Density of states near the Fermi level and mean nearest-neighbour distance of crystals of space group I-4m2

This table collects calculated density of states near the Fermi level and mean nearest-neighbour distance for 8 crystals of space group I-4m2, obtained with PBE in Quantum ESPRESSO 7.5.

\begin{tabular}{lrr}
\hline
crystal & DOS within 0.2 eV of the Fermi level (states/eV per atom) & mean nearest-neighbour distance (Å) \\
\hline
Fe2CoNi & 0.785 & 2.49 \\
SnBi & 0.541 & 3.21 \\
RbFeNiAs2 & 0.511 & 2.57 \\
SiPb & 0.494 & 2.91 \\
MgTa2PbN4 & 0.422 & 2.25 \\
CoSbO4 & 0.366 & 1.94 \\
AlGa2Sb2N & 0.330 & 2.39 \\
AlCu2IN2 & 0.255 & 2.16 \\
\hline
\end{tabular}

The values of mean nearest-neighbour distance span from 3.21 Å for SnBi down to 1.94 Å for CoSbO4. Most crystals with a higher density of states near the Fermi level also show a larger mean nearest-neighbour distance. The tendency does not hold for Fe2CoNi and SiPb. Although Fe2CoNi has a higher density of states near the Fermi level, 0.785 states/eV per atom against 0.494 states/eV per atom, its mean nearest-neighbour distance of 2.49 Å is smaller than the 2.91 Å of SiPb.